# Young's modulus, longitudinal speed of sound, density and transverse speed of sound for crystals of four elements

For 12 crystals of four elements, the Young's modulus, longitudinal speed of sound, density and transverse speed of sound below were calculated with PET-OMat-S using UPET.

```
crystal             Young's modulus (GPa)  longitudinal speed of sound (km/s)  density (g/cm³)  transverse speed of sound (km/s)
Ta2W3CN4 (P3m1)                    472.52                               6.244           15.253                               3.5
HfTaVN3 (P3m1)                     286.86                               5.810           11.950                               3.0
TaV4WC6 (P-6)                      424.91                               7.716            9.011                               4.3
La2AlGaNi8 (P-6m2)                 139.51                               5.006            7.811                               2.6
HfMn3Fe3Si6 (P2)                   272.41                               6.773            6.921                               4.0
ZrNb2MoO8 (Pmm2)                   276.89                               7.184            6.396                               4.2
Ti2Ni2SiGe (R3m)                   217.49                               6.717            5.872                               3.8
TiTaAl8Co2 (Imm2)                  142.48                               6.068            5.330                               3.2
GaIn5As3P3 (P3m1)                   73.98                               4.332            4.913                               2.4
Y2ScAl2N5 (C2/m)                   223.14                               7.553            4.765                               4.3
AlGa3In2P6 (Pm)                    101.25                               5.564            3.986                               3.2
Li3Al2NiO6 (C2/m)                  206.26                               8.029            3.785                               4.7
```

The density ranges from 3.785 g/cm³ for Li3Al2NiO6 to 15.253 g/cm³ for Ta2W3CN4. Where the Young's modulus is higher, the density is mostly higher as well. The tendency fails for Y2ScAl2N5 compared with La2AlGaNi8: Young's modulus 223.14 GPa against 139.51 GPa, yet density 4.765 g/cm³ against 7.811 g/cm³, so its density is lower despite its higher Young's modulus. The 4 crystals that contain tantalum have a mean density of 10.386 g/cm³, the others one of 5.556 g/cm³.